## Selected crystals of space group R3m and their calculated density of states near the Fermi level and Fermi velocity

This table gives calculated values of the density of states near the Fermi level and Fermi velocity for 11 crystals of space group R3m. The calculations used optB88-vdW and were carried out in CP2K 2026.2.

| crystal | DOS within 0.2 eV of the Fermi level (states/eV per atom) | mean Fermi velocity (×10⁵ m/s) |
|---|---|---|
| NbSe2 | 1.0 | 2.176 |
| NbSeS | 1.0 | 2.078 |
| ScCuAsCl | 0.9 | 2.307 |
| NbWSiC | 0.8 | 3.841 |
| HfNbSiC | 0.7 | 3.248 |
| ZrNbSiC | 0.7 | 3.138 |
| CuSbS2 | 0.6 | 4.272 |
| CuSbSe2 | 0.5 | 3.754 |
| CuSbTe2 | 0.4 | 3.561 |
| SiPb3 | 0.3 | 5.890 |
| GaBSbN | 0.2 | 10.066 |

As a rule, though with some deviations, the crystals whose Fermi velocity is higher are those whose density of states near the Fermi level is lower. A counterexample is provided by NbWSiC and CuSbTe2. With a Fermi velocity of 3.841 ×10⁵ m/s, NbWSiC exceeds the 3.561 ×10⁵ m/s of CuSbTe2 in this respect, yet its density of states near the Fermi level is higher: 0.8 states/eV per atom, as opposed to 0.4 states/eV per atom for CuSbTe2. Descending one group of the periodic table in a single element gives the series CuSbS2 0.6 states/eV per atom, CuSbSe2 0.5 states/eV per atom, CuSbTe2 0.4 states/eV per atom, along which the density of states near the Fermi level decreases throughout.